Computed values for crystals that contain silicon: volume per atom and density

Here we have 10 crystals that contain silicon. For each one the table gives the volume per atom and density. These are calculated values, from rev-vdW-DF2 runs in VASP.

| crystal | volume per atom (Å³) | density (g/cm³) |
|---|---|---|
| Si3PbC6 (R3m) | 11.2 | 5.39 |
| Hf2Si2SeS (P4mm) | 17.3 | 8.38 |
| SiAsI (P3m1) | 25.5 | 4.99 |
| ZrSiC2 (R3m) | 14.0 | 4.24 |
| WSiO4 (P-4m2) | 12.2 | 6.25 |
| SiTe2 (Ibam) | 33.5 | 4.68 |
| TiNb2PdSi4 (Pm) | 15.2 | 6.18 |
| SiSeI2 (C2/m) | 31.3 | 4.78 |
| VSi3C4 (P3m1) | 10.7 | 3.55 |
| Si3GeO8 (C2/m) | 8.4 | 4.71 |

Start with the extremes. SiTe2 has the largest volume per atom in the table, at 33.5 Å³. Si3GeO8 has the smallest, at 8.4 Å³. Now compare volume per atom and density. In this table there is no clear relation between them. Density is the mean atomic mass divided by the volume per atom. With mass in u and volume in Å³, multiply by 1.6605 to get g/cm³. Look at the 3 crystals that contain carbon. On average their volume per atom is 12.0 Å³. For all the others it is 20.5 Å³.